Results for crystals with the fluorite structure: lattice parameter a, elastic constant C11 and longitudinal speed of sound

In this table you will find 13 crystals with the fluorite structure. I computed their lattice parameter a, elastic constant C11 and longitudinal speed of sound with SevenNet-0, running SevenNet 0.13.0.

| crystal | a (Å) | C11 (GPa) | longitudinal speed of sound (km/s) |
|---|---|---|---|
| AuBi2 | 7.071 | 83 | 2.616 |
| SrCl2 | 7.051 | 71 | 4.380 |
| CaCl2 | 6.753 | 88 | 4.644 |
| BaF2 | 6.274 | 97 | 4.543 |
| NiGe2 | 5.749 | 127 | 4.160 |
| CoGe2 | 5.674 | 127 | 4.284 |
| CoRh2 | 5.631 | 204 | 4.280 |
| CaF2 | 5.519 | 142 | 6.242 |
| CdF2 | 5.483 | 147 | 4.339 |
| NiSi2 | 5.437 | 167 | 6.138 |
| CoSi2 | 5.363 | 160 | 5.841 |
| ZrO2 | 5.149 | 445 | 7.640 |
| HfO2 | 5.075 | 482 | 5.958 |

Where the lattice parameter a is larger, the longitudinal speed of sound is mostly lower. Not every pair fits. For CaCl2 and CoRh2 the lattice parameter a is 6.753 Å and 5.631 Å, the longitudinal speed of sound 4.644 km/s and 4.280 km/s, so CaCl2 has the higher longitudinal speed of sound in spite of its larger lattice parameter a. I find the highest longitudinal speed of sound for ZrO2, at 7.640 km/s, and the lowest for AuBi2, at 2.616 km/s.